## On the shear modulus, minimum optical phonon frequency, elastic constant C11 and elastic constant C44 of crystals that contain tantalum

Using the unnamed code with PBEsol, we computed shear modulus, minimum optical phonon frequency, elastic constant C11 and elastic constant C44 for 9 crystals that contain tantalum. The values follow.

```
crystal	shear modulus (GPa)	min. optical phonon at Γ (cm⁻¹)	C11 (GPa)	C44 (GPa)
LiTaCu2Te4 (P-42m)	10	55	55.09	4.07
Ta2ZnMo (Heusler)	47	118	230.44	89.27
Ta3Nb (P4/mmm)	64	99	284.14	67.28
Ta8Pd (I4/mmm)	77	91	301.34	83.48
Ta8Pt (I4/mmm)	82	95	326.62	85.51
TaMo2 (I4/mmm)	117	168	456.76	102.97
TaW2N3 (R32)	205	145	677.25	163.75
Ti2Ta2VN5 (P-6m2)	210	84	591.51	175.74
ZrTa6C7 (R-3m)	227	72	616.91	265.06
```

A higher elastic constant C11 mostly goes with a higher shear modulus. This does not hold for TaW2N3 and Ti2Ta2VN5. Although TaW2N3 has the higher elastic constant C11 (677.25 GPa against 591.51 GPa), its shear modulus of 205 GPa is lower than the 210 GPa of Ti2Ta2VN5. Values of shear modulus run from 10 GPa (LiTaCu2Te4) up to 227 GPa (ZrTa6C7).